## Ionisation energy, band gap and electron affinity for a set of films with (110) faces

For 14 films with (110) faces, the ionisation energy, band gap and electron affinity were calculated with PBE+D3(BJ), using VASP, and the results are collected in the following table. The geometries were not optimised in this step, having previously been relaxed with PBEsol.

```
crystal         crystal structure                     film  ionisation energy (eV)  band gap (eV)  electron affinity (eV)
C(110)                    diamond          3.8 Å, H-capped                    3.84          2.732                   1.113
BeO(110)                 P4_2/mnm                   11.4 Å                    5.00          1.604                   3.392
GaAs(110)             zinc blende                   10.0 Å                    4.89          0.744                   4.151
AgAsPI(110)                  Pmm2                    5.5 Å                    4.75          0.369                   4.381
InAs(110)             zinc blende                    8.6 Å                    4.88          0.875                   4.004
KF(110)                 rock salt                    3.8 Å                    5.81          4.814                   0.999
Cu5I2Cl3(110)                   –    9 Å, I at the surface                    4.57          0.865                   3.700
CsRbCl2(110)               P4/mmm                    6.7 Å                    5.72          4.575                   1.142
NaI(110)                        –  11 Å, Na at the surface                    5.54          3.190                   2.347
KNaLi2Te2(110)               Pmma                    4.6 Å                    3.93          2.088                   1.842
BP(110)               zinc blende                   14.4 Å                    5.48          0.349                   5.136
GeSn(110)             zinc blende          4.3 Å, H-capped                    4.87          1.523                   3.346
ZnCdTe2(110)                I-42d                   11.1 Å                    5.16          1.556                   3.609
CsI(110)                CsCl type                   15.9 Å                    4.92          3.510                   1.410
```

Within this set, the largest band gap belongs to KF(110) (4.814 eV), while the smallest band gap is found for BP(110) (0.349 eV). The table shows a broad inverse tendency: where the band gap is larger, the electron affinity is usually smaller. CsI(110) departs from this trend. Its band gap is larger than that of C(110) (3.510 eV against 2.732 eV), yet its electron affinity is larger (1.410 eV against 1.113 eV).